### Table of density of states near the Fermi level and defect formation energy for point defects in crystals that contain arsenic

Below are 12 point defects in crystals that contain arsenic with their density of states near the Fermi level and defect formation energy. Each value was calculated in Quantum ESPRESSO with PBEsol.

```
crystal     crystal structure                                                                      defect  DOS within 0.4 eV of the Fermi level (states/eV per atom)  defect formation energy (eV)
Ga2AsN                   P3m1                                                As vacancy, cell of 35 atoms                                                      0.139                           0.2
AlIn2As2N                Imm2                                            H interstitial, cell of 31 atoms                                                      0.147                          -0.2
CaHfAs2                  R-3m  O interstitial, −0.5% biaxial strain in the (0001) plane, cell of 29 atoms                                                      0.193                          -2.0
TaAs                  WC type                                                As vacancy, cell of 35 atoms                                                      0.271                           4.3
TaNbAsP                  Imm2                                                As vacancy, cell of 35 atoms                                                      0.329                           4.1
TlPd5As                P4/mmm                                                Tl vacancy, cell of 27 atoms                                                      0.340                           2.7
ZrCuSiAs               P4/nmm                                         Zr-on-Si antisite, cell of 32 atoms                                                      0.355                           2.9
BaPd2As2               P4/mmm                                                Pd vacancy, cell of 29 atoms                                                      0.412                           0.9
AlIn3Sb3As                R3m                           As-on-In antisite (site 1 of 3), cell of 32 atoms                                                      0.492                           0.1
TiAs                 P6_3/mmc                                                Ti vacancy, cell of 31 atoms                                                      0.540                           0.6
CaCo2As2               I4/mmm                                         As-on-Co antisite, cell of 25 atoms                                                      0.650                           2.3
CaFe2As2               I4/mmm                                                Fe vacancy, cell of 24 atoms                                                      0.691                           0.3
```

In this table, the defect formation energy says little about the density of states near the Fermi level. The As vacancy in TaAs has the highest defect formation energy in the table, 4.3 eV. The O interstitial in CaHfAs2 has the lowest defect formation energy, -2.0 eV. Defect energies refer to neutral defects. Any atom added or removed comes from or goes to its pure element.